Electron affinity and ionisation energy for a set of films with (001) faces

The following table gives the calculated electron affinity and ionisation energy for each of 12 films with (001) faces. All values were obtained with LAK in VASP 6.6.1. The structures on which these results rest had been relaxed with PBE beforehand.

```
crystal          crystal structure                     film  electron affinity (eV)  ionisation energy (eV)
SrO(001)                 rock salt                   10.4 Å                     1.1                     3.8
LiAlO2(001)               P4_12_12                    9.4 Å                     2.3                     6.7
Ca3Pb2Br10(001)                  –  11 Å, Pb at the surface                     3.0                     6.5
ScN(001)                 rock salt                   20.3 Å                     3.4                     3.9
Si(001)                    diamond         20.5 Å, H-capped                     3.7                     5.1
CoSbS(001)                   P2_13                    5.8 Å                     4.4                     4.4
Ag2SO4(001)                   Fddd                    9.2 Å                     4.8                     6.7
CdSnO3(001)                   Pnma                    5.6 Å                     5.3                     6.6
ZnSn2O5(001)                  Cmcm                   10.4 Å                     5.7                     6.9
GeO2(001)                 P4_12_12                    5.5 Å                     5.9                     8.5
NiWO4(001)                    P2/c                    9.9 Å                     5.9                     7.9
SnO2(001)                 I4_1/amd                   10.4 Å                     6.4                     6.6
```

Of the crystals in the table, SnO2(001) has the largest electron affinity, at 6.4 eV, and SrO(001) the smallest, at 1.1 eV. A general tendency may be observed here: the larger the electron affinity, the higher, as a rule, the ionisation energy.

Consider, as a counterexample, CoSbS(001) and LiAlO2(001). The electron affinity is 4.4 eV for CoSbS(001) and 2.3 eV for LiAlO2(001), whereas the ionisation energy is 4.4 eV and 6.7 eV, so the ionisation energy of CoSbS(001) is lower despite its larger electron affinity. If we separate the 3 crystals that contain tin from the rest, we find a mean electron affinity of 5.8 eV for them and of 3.8 eV for the others.